# Table of effective electron mass and minimum direct gap for crystals that contain sodium

PBE calculations in FLEUR MaX-R8.1 supplied the effective electron mass and minimum direct gap of the 12 crystals that contain sodium in the following table. No relaxation was performed at this stage. The structures had already been relaxed with PBEsol. The column of mean atomic mass derives from the formula alone, not from the calculations.

```json
[
  {"crystal": "Cs2NaF3 (P-3m1)", "electron mass (mₑ)": 0.430, "mean atomic mass (u)": 57.6, "minimum direct gap (eV)": 5.746},
  {"crystal": "KNa2Cl3 (Immm)", "electron mass (mₑ)": 0.421, "mean atomic mass (u)": 31.9, "minimum direct gap (eV)": 5.049},
  {"crystal": "NaCl (rock salt)", "electron mass (mₑ)": 0.398, "mean atomic mass (u)": 29.2, "minimum direct gap (eV)": 5.204},
  {"crystal": "Cs2NaBr3 (P-3m1)", "electron mass (mₑ)": 0.358, "mean atomic mass (u)": 88.1, "minimum direct gap (eV)": 4.138},
  {"crystal": "Na2O (antifluorite)", "electron mass (mₑ)": 0.325, "mean atomic mass (u)": 20.7, "minimum direct gap (eV)": 2.028},
  {"crystal": "Cs2NaI3 (P-3m1)", "electron mass (mₑ)": 0.325, "mean atomic mass (u)": 111.6, "minimum direct gap (eV)": 3.713},
  {"crystal": "NaInO2 (R-3m)", "electron mass (mₑ)": 0.277, "mean atomic mass (u)": 42.5, "minimum direct gap (eV)": 2.168},
  {"crystal": "Na2Se (antifluorite)", "electron mass (mₑ)": 0.235, "mean atomic mass (u)": 41.7, "minimum direct gap (eV)": 2.098},
  {"crystal": "NaSbTe2 (P3m1)", "electron mass (mₑ)": 0.159, "mean atomic mass (u)": 100.0, "minimum direct gap (eV)": 0.448},
  {"crystal": "NaPTeSe (R3m)", "electron mass (mₑ)": 0.136, "mean atomic mass (u)": 65.1, "minimum direct gap (eV)": 1.004},
  {"crystal": "NaAsTeSe (R3m)", "electron mass (mₑ)": 0.128, "mean atomic mass (u)": 76.1, "minimum direct gap (eV)": 1.240},
  {"crystal": "Na3P (P6_3/mmc)", "electron mass (mₑ)": 0.083, "mean atomic mass (u)": 25.0, "minimum direct gap (eV)": 0.491}
]
```

Cs2NaF3 shows the largest effective electron mass in the table (0.430 mₑ), Na3P the smallest (0.083 mₑ). On the whole, the effective electron mass is larger where the minimum direct gap is larger.

An exception is NaAsTeSe: its minimum direct gap is larger than that of NaSbTe2 (1.240 eV against 0.448 eV), yet its effective electron mass is smaller (0.128 mₑ against 0.159 mₑ). The 3 crystals that contain tellurium have a mean effective electron mass of 0.141 mₑ, the remainder one of 0.317 mₑ.